## Calculated shear modulus, lattice parameter a and density of crystals with the rock-salt structure

The table lists the shear modulus, lattice parameter a and density of 6 crystals with the rock-salt structure, calculated with PBE+rVV10L in VASP. Of the quantities in the table, the mean atomic mass alone is fixed by the formula and is not a calculated result.

```
crystal  shear modulus (GPa)  a (Å)  mean atomic mass (u)  density (g/cm³)
AlN                    219.3   4.06                  20.5             4.06
ScN                    159.7   4.51                  29.5             4.28
TiN                    190.3   4.24                  30.9             5.40
InAs                    26.3   5.72                  94.9             6.73
SnSb                    26.4   6.15                 120.2             6.85
SnC                    102.1   4.78                  65.4             7.94
```

No crystal in the table exceeds the shear modulus of AlN (219.3 GPa), and none falls below that of InAs (26.3 GPa). A larger lattice parameter a is, for most entries, accompanied by a lower shear modulus. Compared with InAs, SnSb combines a larger lattice parameter a (6.15 Å versus 5.72 Å) with a higher shear modulus (26.4 GPa versus 26.3 GPa), contrary to the tendency stated above.